### A look at the density and mean nearest-neighbour distance of crystals that contain tin

Using SIESTA 5.4.2 and vdW-DF-cx, I worked out the density and mean nearest-neighbour distance of 8 crystals that contain tin. The results are gathered in the table. Unlike the other values, the mean atomic mass comes straight from the chemical formula.

| crystal | structure | mean atomic mass (u) | density (g/cm³) | mean nearest-neighbour distance (Å) |
|---|---|---|---|---|
| SnSiO4 | P2_1/c | 35 | 5.779 | 1.8365 |
| GeSnO4 | Cmmm | 43 | 6.305 | 1.9543 |
| ZnCdSnO4 | Pmma | 51 | 6.497 | 2.0492 |
| SnCl2 | CdI2 type | 63 | 3.674 | 2.8705 |
| SnO | rock salt | 67 | 6.773 | 2.5465 |
| SnS | Pnma | 75 | 5.147 | 2.6724 |
| Sn3S2 | P2_1/m | 84 | 5.282 | 2.7254 |
| AgAuPdSn | Pm | 132 | 12.323 | 2.8440 |

The mean nearest-neighbour distances range from 1.8365 Å for SnSiO4 up to 2.8705 Å for SnCl2. Crystals with a higher mean atomic mass mostly turn out to have a larger mean nearest-neighbour distance as well. SnS and SnCl2 break the pattern. With 75 u, SnS has the higher mean atomic mass (against 63 u for SnCl2), while its mean nearest-neighbour distance of 2.6724 Å is smaller than the 2.8705 Å of SnCl2.